Calculated lattice parameter a and density of states near the Fermi level for crystals of the NiAs type

We used SIESTA 5.4.2 with vdW-DF-cx to calculate the lattice parameter a and density of states near the Fermi level of 9 crystals of the NiAs type, and the table summarizes what came out.

| crystal | a (Å) | DOS within 0.2 eV of the Fermi level (states/eV per atom) |
|---|---|---|
| PbSe | 4.256 | 0.03 |
| HfS | 3.306 | 0.29 |
| CuSn | 4.169 | 0.32 |
| InSe | 4.037 | 0.33 |
| SiGe | 3.775 | 0.35 |
| WN | 2.835 | 0.40 |
| PtGe | 3.858 | 0.46 |
| AlRu | 2.864 | 0.57 |
| TiS | 3.229 | 0.59 |

The largest lattice parameter a in the table belongs to PbSe, at 4.256 Å, while WN has the smallest, at 2.835 Å. The density of states near the Fermi level and the lattice parameter a broadly move in opposite directions: a higher density of states near the Fermi level usually comes with a smaller lattice parameter a. InSe and HfS go against this tendency: with a density of states near the Fermi level of 0.33 states/eV per atom, InSe exceeds HfS (0.29 states/eV per atom) in this respect, yet its lattice parameter a, 4.037 Å, is larger than that of HfS, 3.306 Å. TiS likewise breaks the pattern when set beside WN. With 0.59 states/eV per atom, its density of states near the Fermi level is higher than the 0.40 states/eV per atom of WN, but its lattice parameter a (3.229 Å) is larger than that of WN (2.835 Å).